**Calculated minimum direct gap, ionisation energy and electron affinity of films that contain selenium**

Using HSE06 as implemented in VASP, the minimum direct gap, ionisation energy and electron affinity of 20 films that contain selenium were calculated. The results are shown below. All structures used here had first been relaxed with PBE.

```
crystal            crystal structure    film  minimum direct gap (eV)  ionisation energy (eV)  electron affinity (eV)
Sc2Se3(010)                     Pnma   7.6 Å                     2.50                     6.7                     4.2
Cd2HgSeS2(11-20)                P3m1   6.4 Å                     2.19                     6.3                     4.1
GeSe2(110)                     I-42d  10.7 Å                     2.34                     6.8                     4.5
ZnSe(110)                zinc blende   4.1 Å                     3.42                     6.5                     3.1
SnPbSe2(100)                  P4/nmm   4.3 Å                     2.00                     5.1                     3.3
Pb2SeS(11-20)                   R-3m   8.6 Å                     1.96                     5.1                     3.2
ZnCdHgSe3(11-20)                P3m1   8.6 Å                     1.92                     6.2                     4.3
Mg5Se2S3(11-20)                  R3m   8.2 Å                     3.98                     7.0                     3.0
HgCdSe2(11-20)                  P3m1   4.4 Å                     2.53                     6.3                     3.7
Cd2SeS(11-20)                    R3m   8.6 Å                     2.42                     6.5                     4.0
Li3PSe4(100)                   I-42m   6.0 Å                     2.90                     5.8                     3.0
SnPb4Te4Se(100)                 Imm2   9.1 Å                     1.23                     4.8                     3.7
Pb3TeSeS(11-20)                 P3m1   6.6 Å                     1.40                     5.0                     3.8
GeSn2Te2Se(11-20)               P3m1   8.7 Å                     1.18                     5.0                     3.9
Pb6SeS5(100)                    C2/m   6.4 Å                     0.94                     4.7                     4.1
SnPb2Se2S(11-20)                P3m1   8.6 Å                     1.72                     4.9                     3.3
CdHgTeSe(11-20)                  R3m   6.8 Å                     1.77                     5.8                     4.0
GeSn4Te4Se(11-20)                R3m   8.8 Å                     1.14                     4.9                     3.9
Zn2SeS(11-20)                    R3m   7.9 Å                     3.19                     6.6                     3.4
InAgSe2(110)                   I-42d  10.9 Å                     1.77                     6.2                     4.5
```

At 7.0 eV, the ionisation energy of Mg5Se2S3(11-20) is the highest listed here. The lowest value, 4.7 eV, is that of Pb6SeS5(100). Crystals with a larger minimum direct gap mostly also have a higher ionisation energy. For Li3PSe4(100) (minimum direct gap 2.90 eV, ionisation energy 5.8 eV) and Cd2HgSeS2(11-20) (minimum direct gap 2.19 eV, ionisation energy 6.3 eV), the tendency fails: the larger minimum direct gap belongs to Li3PSe4(100), yet its ionisation energy is lower. The 6 crystals that contain lead have a mean ionisation energy of 4.9 eV, and the others one of 6.2 eV.